### Table of band gaps for crystals that contain oxygen

For 8 crystals that contain oxygen, we calculated the band gaps with PBE, using GPAW 26.7.0. The results are collected in the table. The crystal structures were relaxed beforehand with PBEsol, a different method from the one used for these calculations. The mean atomic mass in the table is not a result of the calculations. It follows directly from the chemical formula. Whether all of these crystals can be made is not something these calculations can show. Some exist only as computed structures.

| crystal | band gap (eV) | mean atomic mass (u) |
|---|---|---|
| HfSnSO (P3m1) | 0.000 | 86 |
| Zn2CdO3 (P31m) | 0.229 | 49 |
| Ti2NbWO8 (Immm) | 0.000 | 42 |
| Li2WSnO6 (P4/m) | 2.083 | 41 |
| Ga3NO3 (P6_3/m) | 0.191 | 39 |
| MgScGaO4 (R3m) | 3.333 | 29 |
| TiSi3O8 (R3m) | 4.304 | 22 |
| NaLiCrO4 (Cmcm) | 2.622 | 21 |

If you compare the mean atomic mass and the band gap column, you will see that a higher mean atomic mass mostly goes with a smaller band gap. Zn2CdO3 and Ti2NbWO8 go against this tendency. The mean atomic mass is 49 u for Zn2CdO3 and 42 u for Ti2NbWO8, so it is higher for Zn2CdO3, but the band gap of Zn2CdO3 is larger: 0.229 eV compared with 0.000 eV.